# Films with (11-20) faces and their maximum atomic spin moment, mean nearest-neighbour distance and surface energy

We calculated the maximum atomic spin moment, mean nearest-neighbour distance and surface energy of 9 films with (11-20) faces with LDA. The runs were done in VASP. The table shows the results.

```
crystal         crystal structure   film  max. spin moment of an atom (μB)  mean nearest-neighbour distance (Å)  surface energy (J/m²)
CoIr(11-20)                  R-3m  6.5 Å                              1.49                                2.459                  3.263
NiPt(11-20)                  R-3m  9.3 Å                              0.81                                2.506                  2.558
NaFeO2(11-20)                R-3m  8.6 Å                              2.49                                1.954                  1.406
CoAg(11-20)               WC type  9.2 Å                              1.64                                2.417                  1.320
LaNdO3(11-20)                P3m1  3.8 Å                              2.82                                2.184                  1.088
NaSmS2(11-20)                R-3m  4.0 Å                              5.20                                2.613                  0.849
MnTe(11-20)             NiAs type  4.0 Å                              2.30                                2.551                  0.632
MnSiSb2(11-20)               P3m1  4.0 Å                              3.35                                2.634                  0.599
CrCuSe2(11-20)                R3m  3.6 Å                              2.83                                2.327                  0.576
```

The largest value of the maximum atomic spin moment is 5.20 μB, for NaSmS2(11-20). The smallest is 0.81 μB, for NiPt(11-20). Crystals with a larger maximum atomic spin moment mostly have a lower surface energy. Compare LaNdO3(11-20) and MnTe(11-20). LaNdO3(11-20) has a larger maximum atomic spin moment, 2.82 μB against 2.30 μB. Yet its surface energy is higher, 1.088 J/m² against 0.632 J/m². Compare also NaSmS2(11-20) with CrCuSe2(11-20). NaSmS2(11-20) has the larger maximum atomic spin moment of the two (5.20 μB and 2.83 μB). Even so, the surface energy of NaSmS2(11-20) is higher: 0.849 J/m², against 0.576 J/m² for CrCuSe2(11-20).